### Calculated distance to the site's neighbours, change in volume per atom and density of states near the Fermi level of point defects in crystals that contain sulfur

Here we compare 7 point defects in crystals that contain sulfur. For each, the table gives the distance to the site's neighbours, change in volume per atom and density of states near the Fermi level. These were calculated with PBE+D3(BJ), using VASP.

| crystal | crystal structure | defect | mean distance to neighbours (Å) | change in volume (%) | DOS within 0.4 eV of the Fermi level (states/eV per atom) |
|---|---|---|---|---|---|
| Hf3ReS8 | P-6m2 | In-doped, cell of 36 atoms | 2.64 | -0.3 | 0.371 |
| PtTeS | P3m1 | Bi-doped, cell of 27 atoms | 2.74 | 0.9 | 0.257 |
| ReMo3S8 | Pmm2 | Se-doped, cell of 24 atoms | 2.52 | 1.2 | 0.212 |
| NbSn2S6 | P-3m1 | 12.5% In | 2.58 | -0.5 | 0.333 |
| PtSeS | P3m1 | Cl-doped, cell of 27 atoms | 2.59 | 1.8 | 0.255 |
| TaWSe2S2 | P-6m2 | Sc-doped, cell of 24 atoms | 2.61 | 1.5 | 0.292 |
| Zr2Te2SeS | P3m1 | As-doped, cell of 24 atoms | 2.62 | 0.5 | 0.394 |

- The density of states near the Fermi level is highest for As-doped Zr2Te2SeS (0.394 states/eV per atom). It is lowest for Se-doped ReMo3S8 (0.212 states/eV per atom).
- Look at the change in volume per atom and the density of states near the Fermi level side by side. Where the change in volume per atom is larger, the density of states near the Fermi level is mostly lower.
- An exception appears with As-doped Zr2Te2SeS and NbSn2S6 with 12.5% In. Of the two, As-doped Zr2Te2SeS has the larger change in volume per atom: 0.5 % versus -0.5 %. Its density of states near the Fermi level, however, is higher: 0.394 states/eV per atom versus 0.333 states/eV per atom.